# Calculated change in volume per atom and substitution energy across palladium-doped crystals

Calculations with PBEsol in VASP supply the change in volume per atom and substitution energy of the 8 palladium-doped crystals gathered in the following table.

```
crystal     crystal structure                      defect  change in volume (%)  substitution energy (eV)
Al2CuAu                P2_1/m  Pd-doped, cell of 32 atoms                -0.947                     -0.73
TiAg                   P4/nmm  Pd-doped, cell of 32 atoms                -0.496                     -0.69
Au2P3                    C2/m  Pd-doped, cell of 30 atoms                -1.864                     -0.25
CdCu2SnTe4              I-42m  Pd-doped, cell of 32 atoms                 0.417                      0.08
Rh                        fcc  Pd-doped, cell of 27 atoms                 0.286                      0.30
Al3Pt2                  P-3m1  Pd-doped, cell of 30 atoms                -0.039                      0.51
CoSi                    P2_13  Pd-doped, cell of 32 atoms                 1.853                      0.83
Ba2CuClO2                R-3m  Pd-doped, cell of 24 atoms                 0.448                      1.24
```

Of the crystals listed, Pd-doped Ba2CuClO2 has the highest substitution energy, 1.24 eV, and Pd-doped Al2CuAu the lowest, -0.73 eV. In general, a higher substitution energy goes together with a larger change in volume per atom, though not in every case. An exception appears with Pd-doped Al3Pt2 and Pd-doped CdCu2SnTe4. Although Pd-doped Al3Pt2 has the higher substitution energy (0.51 eV against 0.08 eV), its change in volume per atom of -0.039 % is smaller than the 0.417 % of Pd-doped CdCu2SnTe4.

The energies listed are for neutral defects, with atoms exchanged with the pure elements.